## Defect formation energy, outward shift of the neighbours and maximum shift of a host atom of point defects in crystals that contain oxygen

The 9 point defects in crystals that contain oxygen in the table come with their defect formation energy, outward shift of the neighbours and maximum shift of a host atom. These are SevenNet-0+D3(BJ) results from SevenNet 0.13.0.

| crystal | crystal structure | defect | defect formation energy (eV) | mean outward shift of neighbours (Å) | max. shift of a host atom (Å) |
|---|---|---|---|---|---|
| Al3GaO6 | R3 | O vacancy (site 1 of 2), cell of 39 atoms | 6.193 | -0.062 | 0.607 |
| Mg3ZnO4 | Pm-3m | Zn vacancy, cell of 31 atoms | 4.489 | 0.107 | 0.107 |
| LiNbO3 | R-3 | Nb-on-Li antisite, cell of 40 atoms | 1.860 | -0.035 | 0.226 |
| Zr3TiO8 | Immm | Ti-on-Zr antisite (site 1 of 2), cell of 36 atoms | 0.922 | -0.099 | 0.182 |
| Ba3ZrTi2O9 | Cmm2 | Ba vacancy (site 2 of 2), cell of 29 atoms | 8.701 | 0.077 | 0.094 |
| SrSO3 | P2_1/m | O vacancy (site 1 of 2), cell of 29 atoms | 3.655 | -0.200 | 0.233 |
| Ba2ZnGe2O7 | P-42_1m | O vacancy (next to 1 Ge), cell of 23 atoms | 3.684 | -0.116 | 0.179 |
| ZrHfO4 | P-4m2 | Zr vacancy, cell of 23 atoms | 15.785 | 0.292 | 0.512 |
| GeO2 | P4_2/mnm | Ge vacancy, cell of 23 atoms | 11.967 | 0.062 | 0.091 |

A higher defect formation energy mostly goes with a larger outward shift of the neighbours here. The tendency does not hold for the O vacancy in SrSO3 compared with the Ti-on-Zr antisite in Zr3TiO8. The O vacancy in SrSO3 has the higher defect formation energy, 3.655 eV against 0.922 eV. Its outward shift of the neighbours of -0.200 Å is still smaller than the -0.099 Å of the Ti-on-Zr antisite in Zr3TiO8. The largest outward shift of the neighbours in the table belongs to the Zr vacancy in ZrHfO4, at 0.292 Å. The smallest belongs to the O vacancy in SrSO3, at -0.200 Å. The mean outward shift of the neighbours is 0.090 Å for the 3 crystals that contain zirconium. It is -0.041 Å for all other entries.